Surface energy, work function and density of states near the Fermi level in films that contain aluminium

Below are 11 films that contain aluminium. For each, the surface energy, work function and density of states near the Fermi level are given. The values come from PBEsol calculations in VASP.

| crystal | crystal structure | film | surface energy (J/m²) | work function (eV) | DOS within 0.2 eV of the Fermi level (states/eV per atom) |
|---|---|---|---|---|---|
| AlNi2Cu(110) | Pmm2 | 4.2 Å | 1.689 | 4.880 | 0.7 |
| AlMo3(010) | Immm | 6.6 Å | 2.686 | 4.872 | 0.9 |
| AlNiCu(110) | I4mm | 12.3 Å | 1.638 | 4.845 | 0.4 |
| AlCoRu(001) | Cmcm | 4.2 Å | 2.079 | 4.835 | 1.4 |
| TiAlRu2(110) | Heusler | 12.8 Å | 2.550 | 4.710 | 0.7 |
| Al3NiCu2(10-10) | P-3m1 | 7.1 Å | 1.531 | 4.367 | 0.4 |
| Al6Ni(11-20) | R-3m | 7.1 Å | 1.283 | 4.194 | 0.5 |
| Al3Co2(100) | C2/m | 11.1 Å | 1.499 | 4.121 | 0.6 |
| Y2Al3As2(001) | C2/m | 7.0 Å | 0.704 | 3.532 | 0.4 |
| Li2AlAg(110) | F-43m | 4.4 Å | 0.878 | 3.389 | 0.3 |
| Zr2AlN3(001) | I4/mmm | 6.7 Å | 1.879 | 2.795 | 0.3 |

The density of states near the Fermi level and the work function tend to rise together. A higher density of states near the Fermi level usually comes with a larger work function. Not every pair fits. For Al3Co2(100) the density of states near the Fermi level is 0.6 states/eV per atom and the work function is 4.121 eV. For AlNiCu(110) they are 0.4 states/eV per atom and 4.845 eV. The work function of Al3Co2(100) is smaller, although its density of states near the Fermi level is higher. AlCoRu(001) and AlNi2Cu(110) form a further exception. With 1.4 states/eV per atom, AlCoRu(001) has a higher density of states near the Fermi level than AlNi2Cu(110) with 0.7 states/eV per atom. But the work function of AlCoRu(001) is smaller: 4.835 eV for AlCoRu(001), 4.880 eV for AlNi2Cu(110).